### Crystals that contain vanadium: calculated mean nearest-neighbour distance, Young's modulus, elastic constant C33 and density

This table covers 13 crystals that contain vanadium. The columns give mean nearest-neighbour distance, Young's modulus, elastic constant C33 and density, calculated with SevenNet-0 using SevenNet.

| crystal | structure | mean nearest-neighbour distance (Å) | Young's modulus (GPa) | C33 (GPa) | density (g/cm³) |
|---|---|---|---|---|---|
| Ta4NbVN6 | P-6 | 2.08 | 191.24 | 514 | 11.586 |
| Ca2VCoO6 | P4/mmm | 2.01 | 158.06 | 235 | 4.320 |
| Ba3V2O7 | I4/mmm | 2.17 | 118.91 | 161 | 5.894 |
| V6CN2 | P-31m | 2.01 | 199.22 | 363 | 5.954 |
| VMnSb2 | P-3m1 | 2.74 | 64.24 | 111 | 7.115 |
| Hf2V | P-6m2 | 2.83 | 57.77 | 164 | 11.557 |
| SrCaV2O6 | P4/mmm | 2.08 | 138.52 | 246 | 4.628 |
| YVRu2 | P4/mmm | 2.69 | 92.25 | 233 | 8.599 |
| VSiC2 | P3m1 | 1.90 | 150.99 | 324 | 4.003 |
| ZrVRuSi2 | I-4m2 | 2.48 | 81.76 | 270 | 6.487 |
| Li2NbVO6 | R3 | 1.88 | 51.99 | 167 | 4.005 |
| Ta3V2N5 | P-6m2 | 2.17 | 206.39 | 663 | 11.636 |
| V2CrWN4 | P-3m1 | 2.08 | 201.27 | 581 | 8.938 |

For the elastic constant C33, VMnSb2 marks the low end of the table and Ta3V2N5 the high end. On the whole, the Young's modulus follows the elastic constant C33 upward. One exception involves ZrVRuSi2 and Ca2VCoO6. Of the two, ZrVRuSi2 has the higher elastic constant C33, 270 GPa to 235 GPa. Its Young's modulus, at 81.76 GPa, is lower than the 158.06 GPa of Ca2VCoO6.

These results do not tell us whether every crystal here can be made. Some of them exist only on paper.